The table below lists the maximum zone-centre phonon frequency without LO shift and band gap of 9 crystals that contain phosphorus, all calculated with revPBE in SIESTA.

| crystal | structure | max. phonon at Γ, no LO shift (cm⁻¹) | band gap (eV) |
|---|---|---|---|
| Al2PN | P-4m2 | 502.8 | 0.0 |
| InAgPCl | P3m1 | 312.6 | 0.9 |
| GaBP2 | P-4m2 | 662.0 | 0.5 |
| SrHfP2 | R-3m | 318.4 | 0.0 |
| AlP | zinc blende | 432.1 | 1.7 |
| InP | wurtzite | 308.5 | 0.5 |
| MoP | WC type | 396.0 | 0.0 |
| MgSnP2 | P3m1 | 377.2 | 0.0 |
| Ta2NbP3 | P-6 | 408.1 | 0.0 |

Of the crystals in the table, GaBP2 has the highest maximum zone-centre phonon frequency without LO shift, at 662.0 cm⁻¹, and InP the lowest, at 308.5 cm⁻¹. No clear connection between the maximum zone-centre phonon frequency without LO shift and the band gap emerges from these data. InAgPCl and SrHfP2 have almost equal maximum zone-centre phonon frequency without LO shift, 312.6 cm⁻¹ and 318.4 cm⁻¹, yet their band gap is quite different: 0.9 eV for the first and 0.0 eV for the second.